Each row gives one of 9 point defects in crystals that contain titanium. The columns hold the change in volume per atom, distance to the site's neighbours and density of states near the Fermi level, as calculated with revTPSS in VASP 6.6.1.

```
crystal	crystal structure	defect	change in volume (%)	mean distance to neighbours (Å)	DOS within 0.4 eV of the Fermi level (states/eV per atom)
Ti3InC	Pm-3m	16.7% Ta	1.033	2.16	0.739
TiWN	Cm	11.1% Zr	1.550	2.16	0.397
Hf2Ti3N5	I4/mmm	20% O	0.311	2.17	0.424
TiN	rock salt	12.5% Nb	1.992	2.18	0.401
Hf2TiCN2	P-3m1	Sn-doped, cell of 24 atoms	2.678	2.23	0.350
ZrTi4N5	Immm	25% Bi	13.902	2.39	0.392
TiRu	CsCl type	25% Zn	-2.558	2.63	0.615
Ti4Ni4Si3Ge	Pm	12.5% Sc	1.542	2.74	0.576
TiTaAl4	Amm2	Sn-doped, cell of 36 atoms	1.152	2.89	0.451
```

The change in volume per atom ranges from -2.558 % for TiRu with 25% Zn to 13.902 % for ZrTi4N5 with 25% Bi. A larger change in volume per atom usually goes with a lower density of states near the Fermi level here. This is a tendency, not a strict rule.

Ti4Ni4Si3Ge with 12.5% Sc and Hf2Ti3N5 with 20% O do not fit the tendency. The change in volume per atom is 1.542 % for Ti4Ni4Si3Ge with 12.5% Sc and 0.311 % for Hf2Ti3N5 with 20% O. The density of states near the Fermi level is 0.576 states/eV per atom for Ti4Ni4Si3Ge with 12.5% Sc and 0.424 states/eV per atom for Hf2Ti3N5 with 20% O, so the density of states near the Fermi level of Ti4Ni4Si3Ge with 12.5% Sc is higher. TiWN with 11.1% Zr and Ti4Ni4Si3Ge with 12.5% Sc are close in change in volume per atom: 1.550 % and 1.542 %. In density of states near the Fermi level they are far apart: 0.397 states/eV per atom and 0.576 states/eV per atom.